Below are 12 films that contain oxygen. For each one, VASP calculations at the PBE level give the surface energy, minimum direct gap, ionisation energy and electron affinity shown.

| crystal | crystal structure | film | surface energy (J/m²) | minimum direct gap (eV) | ionisation energy (eV) | electron affinity (eV) |
|---|---|---|---|---|---|---|
| GeO2(100) | rutile | 15.6 Å | 0.8 | 1.627 | 8.2 | 6.6 |
| GaInO3(001) | C2/m | 11.9 Å | 1.3 | 0.511 | 6.5 | 6.0 |
| SiGeO4(010) | Cmmm | 12.4 Å | 0.9 | 2.182 | 7.8 | 5.6 |
| LaNbSi2O8(100) | I-4m2 | 3.5 Å | 0.7 | 1.272 | 6.7 | 5.4 |
| InHO2(100) | Pmn2_1 | 13.3 Å | 1.1 | 1.552 | 6.4 | 4.9 |
| Li2TaNbO6(010) | Amm2 | 13.3 Å | 0.2 | 3.318 | 7.6 | 4.3 |
| SiO2(100) | rutile | 6.4 Å | 1.0 | 4.560 | 8.7 | 4.2 |
| AlGaO3(100) | C2/m | 11.8 Å | 0.6 | 2.957 | 6.8 | 3.9 |
| SrZrTiPbO6(100) | I-4 | 11.4 Å | 0.9 | 2.595 | 5.9 | 3.3 |
| YTaO4(001) | P2_1/c | 11.3 Å | 1.0 | 3.995 | 6.1 | 2.3 |
| MgTiO3(0001) | R-3 | 4.7 Å | 1.7 | 2.333 | 4.1 | 2.1 |
| ScHO2(010) | Pnma | 8.1 Å | 1.3 | 3.871 | 5.6 | 1.8 |

The electron affinity and the minimum direct gap mostly move in opposite directions: where the electron affinity is larger, the minimum direct gap is usually smaller. SiO2(100) does not fit this tendency: its electron affinity is larger than that of MgTiO3(0001) (4.2 eV against 2.1 eV), yet its minimum direct gap is larger, 4.560 eV against 2.333 eV. The minimum direct gap ranges from 0.511 eV for GaInO3(001) up to 4.560 eV for SiO2(100).